# Crystals of space group P6_3/mmc: density of states near the Fermi level and volume per atom

The density of states near the Fermi level and volume per atom given here for 16 crystals of space group P6_3/mmc came from PBEsol calculations run in Quantum ESPRESSO 7.5.

```
crystal,DOS within 0.2 eV of the Fermi level (states/eV per atom),volume per atom (Å³)
Ti3Ag,1.61,16.535
AlP,0.16,19.415
Nb2InC,0.44,15.453
V2InC,0.62,12.947
CdNi2Si,0.48,13.569
VCuO2,0.52,9.890
ScZnTl,0.72,19.587
InHgO2,0.40,15.703
MoC,0.34,10.206
ZrZn3,0.41,15.589
V3Pb,1.34,15.657
NbC,0.47,12.923
Ti2AlSn,0.88,17.960
Au2Pt,0.50,16.579
K2InAs,0.41,31.428
Cr3Pt,1.23,12.300
```

Across these crystals, the volume per atom and the density of states near the Fermi level varied without any clear relation to each other. The volume per atom ranged from 9.890 Å³ for VCuO2 to 31.428 Å³ for K2InAs.